# Crystals that contain tellurium, calculated maximum zone-centre phonon frequency without LO shift and mean nearest-neighbour distance

Logged here are 6 crystals that contain tellurium with their maximum zone-centre phonon frequency without LO shift and mean nearest-neighbour distance, computed at the PBE+D3 level using SIESTA 5.4.2.

\begin{tabular}{lrr}
\hline
crystal & max. phonon at Γ, no LO shift (cm⁻¹) & mean nearest-neighbour distance (Å) \\
\hline
MgZn2HgTe4 (P-4m2) & 293.9 & 2.688 \\
ZnHg2Te3 (Imm2) & 183.6 & 2.727 \\
Li2Ag2TeSe (P4mm) & 309.6 & 2.744 \\
HgCdTe2 (P-4m2) & 163.9 & 2.815 \\
Bi2Sb2Te3Se3 (C2/m) & 175.4 & 2.944 \\
SrTe (rock salt) & 120.2 & 3.332 \\
\hline
\end{tabular}

Maximum zone-centre phonon frequency without LO shift and mean nearest-neighbour distance broadly run against each other here: a higher maximum zone-centre phonon frequency without LO shift usually comes with a smaller mean nearest-neighbour distance. Li2Ag2TeSe goes against this: its maximum zone-centre phonon frequency without LO shift is higher than that of MgZn2HgTe4 (309.6 cm⁻¹ against 293.9 cm⁻¹), yet its mean nearest-neighbour distance is larger (2.744 Å against 2.688 Å). Of the crystals listed, SrTe has the largest mean nearest-neighbour distance, at 3.332 Å, whilst MgZn2HgTe4 has the smallest, at 2.688 Å. Not all of these crystals need exist outside calculations. Some are purely hypothetical, and these results say nothing about whether they can be made.